## Mean nearest-neighbour distance, bulk modulus and Young's modulus of crystals that contain rubidium

This table contains 16 crystals that contain rubidium with their mean nearest-neighbour distance, bulk modulus and Young's modulus, calculated with PBEsol in Quantum ESPRESSO.

```
crystal	structure	mean nearest-neighbour distance (Å)	bulk modulus (GPa)	Young's modulus (GPa)
Rb3KBr4	Pm-3m	3.3868	14.4	19
Rb3W	Fm-3m	3.7416	9.4	10
Rb4ClF3	Pm-3m	2.9752	22.6	30
RbNa3Br4	Pm-3m	3.1321	18.3	24
CsRbSb2O6	Fm-3m	2.2165	124.2	231
CsRbICl	P4mm	3.3807	10.3	12
Rb3AgBr4	Pm-3m	3.2805	18.1	20
Cs2RbI3	P-3m1	3.8366	13.1	19
Rb2MgZnH6	Fm-3m	2.1012	43.3	79
Rb2KAuO	P4/mmm	2.8813	19.8	28
Rb2ClF	P4/mmm	3.0994	19.6	26
Rb3AgCl4	Pm-3m	3.1404	21.2	24
Rb2MgF4	I4/mmm	2.2452	44.2	58
CsRbBr2	P4/mmm	3.5181	13.1	16
RbYO2	R-3m	2.4462	87.4	129
Rb2IBrO6	R3m	2.0142	21.7	36
```

In most cases, the larger the mean nearest-neighbour distance, the lower the Young's modulus. One exception: mean nearest-neighbour distance is 2.4462 Å for RbYO2 and 2.0142 Å for Rb2IBrO6, while Young's modulus is 129 GPa for RbYO2 and 36 GPa for Rb2IBrO6, so the Young's modulus of RbYO2 is higher despite its larger mean nearest-neighbour distance. Mean nearest-neighbour distance is almost equal for CsRbSb2O6 (2.2165 Å) and Rb2MgF4 (2.2452 Å), whereas Young's modulus is 231 GPa and 58 GPa respectively. Among the crystals listed, mean nearest-neighbour distance is largest for Cs2RbI3 and smallest for Rb2IBrO6, with 3.8366 Å and 2.0142 Å respectively.